Calculated density of states near the Fermi level and defect formation energy of fluorine interstitials

So far I have finished 7 fluorine interstitials. The table shows their density of states near the Fermi level and defect formation energy, all calculated with rev-vdW-DF2 in Quantum ESPRESSO 7.5.

```
crystal    crystal structure                                                                      defect  DOS within 0.4 eV of the Fermi level (states/eV per atom)  defect formation energy (eV)
Hf2TeSeS2                 Pm                                            F interstitial, cell of 25 atoms                                                       0.17                          -2.4
TiMoSe2S2               P3m1                                            F interstitial, cell of 25 atoms                                                       0.23                          -2.4
TaWSe4                 P-6m2                                            F interstitial, cell of 25 atoms                                                       0.24                          -1.1
HfTe2              CdI2 type  F interstitial, −2.4% biaxial strain in the (0001) plane, cell of 28 atoms                                                       0.30                          -2.1
TiMoTe4                P-6m2  F interstitial, +1.5% biaxial strain in the (0001) plane, cell of 25 atoms                                                       0.41                          -2.8
ZrWSb2Cl2              P-6m2                                            F interstitial, cell of 25 atoms                                                       0.46                          -2.7
TiWTe2Se2              P-6m2                                            F interstitial, cell of 25 atoms                                                       0.47                          -1.6
```

The F interstitial in TaWSe4 comes out with the highest defect formation energy in the table, -1.1 eV, while the lowest defect formation energy, -2.8 eV, belongs to the F interstitial in TiMoTe4. I see no clear relation between defect formation energy and density of states near the Fermi level in this table.

For the defects, which are neutral, I give energies for atoms exchanged with the pure elements.